The table lists the mean nearest-neighbour distance and surface energy of 16 films with (101) faces, calculated with MACE-MPA-0 in MACE.

<table>
<tr><th>crystal</th><th>crystal structure</th><th>film</th><th>mean nearest-neighbour distance (Å)</th><th>surface energy (J/m²)</th></tr>
<tr><td>MnSi2(101)</td><td>I4/mcm</td><td>3.6 Å</td><td>2.33</td><td>1.17</td></tr>
<tr><td>CsFe2As2(101)</td><td>I4/mmm</td><td>3.6 Å</td><td>2.61</td><td>0.74</td></tr>
<tr><td>BaRh2As2(101)</td><td>I4/mmm</td><td>3.8 Å</td><td>2.61</td><td>0.81</td></tr>
<tr><td>IrO2(101)</td><td>rutile</td><td>7.7 Å</td><td>1.94</td><td>1.69</td></tr>
<tr><td>TlSe(101)</td><td>I4/mcm</td><td>10.8 Å</td><td>2.76</td><td>0.25</td></tr>
<tr><td>CuO(101)</td><td>P4_2/mmc</td><td>10.2 Å</td><td>1.90</td><td>0.54</td></tr>
<tr><td>CaWO4(101)</td><td>I4_1/a</td><td>4.7 Å</td><td>1.89</td><td>0.48</td></tr>
<tr><td>PtRh(101)</td><td>P4/mmm</td><td>6.8 Å</td><td>2.74</td><td>1.69</td></tr>
<tr><td>Mn2B(101)</td><td>I4/mcm</td><td>4.7 Å</td><td>2.10</td><td>2.89</td></tr>
<tr><td>ScGa4Mo2(101)</td><td>I4/mmm</td><td>8.2 Å</td><td>2.60</td><td>1.40</td></tr>
<tr><td>NiPdSn4(101)</td><td>P4/mmm</td><td>11.0 Å</td><td>2.72</td><td>0.53</td></tr>
<tr><td>Co2B(101)</td><td>I4/mcm</td><td>8.1 Å</td><td>2.07</td><td>2.72</td></tr>
<tr><td>Cu2Ag3(101)</td><td>P4/nmm</td><td>8.4 Å</td><td>2.68</td><td>0.99</td></tr>
<tr><td>Bi2SeO2(101)</td><td>I4/mmm</td><td>11.1 Å</td><td>2.38</td><td>0.37</td></tr>
<tr><td>AgAu(101)</td><td>P4/mmm</td><td>12.0 Å</td><td>2.93</td><td>0.67</td></tr>
<tr><td>CaFe2As2(101)</td><td>I4/mmm</td><td>11.2 Å</td><td>2.45</td><td>1.08</td></tr>
</table>

No trend linking surface energy to mean nearest-neighbour distance is evident in the data.